The density and volume per atom given here for 11 crystals that contain hydrogen were obtained by calculation, using PBE as implemented in VASP.

```
crystal             density (g/cm³)  volume per atom (Å³)
BaH (CsCl type)                 4.9                  23.6
SrSb2H (Pmmm)                   3.7                  37.5
ZrH (P-3m1)                     5.9                  12.9
SnH (R-3m)                      6.4                  15.4
Rb2ZrH4 (P6/mmm)                3.5                  18.2
MnH2 (cubic Laves)              5.6                   5.7
Hf5H2 (I4/mmm)                 11.9                  17.9
AlH7 (Amm2)                     0.5                  13.8
SnH2 (P2/m)                     5.1                  13.2
BeH2 (Pmma)                     0.5                  11.1
CuH2 (P4/mbm)                   3.8                   9.5
```

Knowing the volume per atom of a crystal in this set does not tell you much about its density. Density is the mean atomic mass divided by the volume per atom. With the mass in u and the volume in Å³, multiplying by 1.6605 gives the density in g/cm³.